Crystals that contain tin and their calculated minimum direct gaps

For 16 crystals that contain tin, the minimum direct gaps were obtained from PBE+D3(BJ) calculations carried out in VASP, and the results are compiled below. The crystal structures were not relaxed in these calculations but taken from a prior relaxation with PBEsol. The values of the mean atomic mass are derived from the composition alone and are not results of the calculations.

| crystal | structure | mean atomic mass (u) | minimum direct gap (eV) |
|---|---|---|---|
| SnSiO4 | C222_1 | 35.13 | 3.056 |
| MgSnO3 | R-3 | 38.20 | 2.973 |
| Si3SnC4 | P3m1 | 31.38 | 2.616 |
| Mg2SiSnN4 | I-4 | 31.43 | 2.473 |
| Na2SnO2 | P2_12_12_1 | 39.34 | 2.415 |
| SnSiO4 | P2 | 35.13 | 2.255 |
| SnSiO4 | Cmmm | 35.13 | 2.151 |
| BaSn2PbO6 | Amm2 | 67.79 | 1.825 |
| SiGe2SnO8 | Imm2 | 35.00 | 1.769 |
| ZnCdSn2O4 | Pmm2 | 59.90 | 1.256 |
| GeSnO4 | P2_1/c | 42.56 | 1.040 |
| SnC | wurtzite | 65.36 | 1.021 |
| SnO2 | rutile | 50.24 | 0.991 |
| Cd2SnO4 | Pbam | 58.22 | 0.585 |
| Cu2ZnSnS4 | I-4 | 54.93 | 0.209 |
| Sn3N4 | P6_3/m | 58.88 | 0.198 |

As a general tendency, crystals whose minimum direct gap is larger have a lower mean atomic mass. This tendency is not followed by BaSn2PbO6 and SnO2. Although the minimum direct gap of BaSn2PbO6 is larger (1.825 eV against 0.991 eV), its mean atomic mass of 67.79 u is higher than the 50.24 u of SnO2. A mean minimum direct gap of 2.387 eV is found for the 6 crystals that contain silicon, and of 1.251 eV for the others. Similar minimum direct gaps are obtained for GeSnO4 and SnC (1.040 eV against 1.021 eV), whereas their mean atomic masses are clearly distinct (42.56 u against 65.36 u). Among the crystals listed, SnSiO4 (C222_1) exhibits the largest minimum direct gap, at 3.056 eV, while Sn3N4 exhibits the smallest, at 0.198 eV.